### Calculated longitudinal speed of sound, elastic constant C44 and Fermi velocity of crystals of two elements

Listed here are 7 crystals of two elements together with their longitudinal speed of sound, elastic constant C44 and Fermi velocity, which were computed with PBEsol using VASP. The mean atomic mass is fixed by the formula of each crystal and is therefore not a calculated quantity.

| crystal | structure | longitudinal speed of sound (km/s) | C44 (GPa) | mean atomic mass (u) | mean Fermi velocity (×10⁵ m/s) |
|---|---|---|---|---|---|
| OsO3 | ReO3 type | 7.425 | 66.82 | 59.6 | 6.926 |
| CrIr | P4/mmm | 6.130 | 243.78 | 122.1 | 4.251 |
| Zn3W | Cu3Au type | 5.002 | 110.69 | 95.0 | 5.856 |
| HfSe | NiAs type | 4.798 | 150.74 | 128.7 | 5.139 |
| Mg3In | Cu3Au type | 4.473 | 21.81 | 46.9 | 10.415 |
| LiPb | P4/mmm | 2.609 | 17.32 | 107.1 | 13.363 |
| AlI | NiAs type | 2.362 | 15.78 | 76.9 | 5.617 |

- In general, a higher elastic constant C44 goes along with a higher longitudinal speed of sound in this set.
- The tendency does not hold for every pair. HfSe has the higher elastic constant C44 (150.74 GPa against 66.82 GPa for OsO3), yet its longitudinal speed of sound of 4.798 km/s is lower than that of OsO3, at 7.425 km/s.
- The elastic constant C44 is highest for CrIr, at 243.78 GPa, and lowest for AlI, at 15.78 GPa.